### Table of maximum atomic spin moment and maximum gap near the Fermi level for point defects in crystals that contain oxygen

The table below lists the maximum atomic spin moment and maximum gap near the Fermi level of 6 point defects in crystals that contain oxygen, all of which I calculated with GAM in VASP. Before these calculations I relaxed the crystal structures with a different method, HSE06.

| crystal | crystal structure | defect | max. spin moment of an atom (μB) | max. gap near the Fermi level (eV) |
|---|---|---|---|---|
| Al2O3 | C2/m | P-doped, cell of 60 atoms | 0.3 | 2.954 |
| SrAl4O7 | C2/c | Pb-doped, cell of 48 atoms | 0.2 | 2.339 |
| ZrSiO4 | I4_1/a | Sb-doped, cell of 48 atoms | 0.3 | 2.329 |
| BaTiO3 | R3m | Si-doped, cell of 35 atoms | 0.5 | 1.079 |
| NbAlO4 | C2/m | P-doped, cell of 48 atoms | 0.4 | 0.974 |
| Ca2PtO4 | Pbam | N-doped, cell of 28 atoms | 0.5 | 0.590 |

Taking only the 3 crystals that contain aluminium, I get a mean maximum atomic spin moment of 0.3 μB. For the rest the mean is 0.4 μB. On the whole, the maximum gap near the Fermi level is smaller where the maximum atomic spin moment is larger. P-doped Al2O3 has a larger maximum atomic spin moment than Pb-doped SrAl4O7 (0.3 μB against 0.2 μB), yet its maximum gap near the Fermi level is larger: 2.954 eV against 2.339 eV.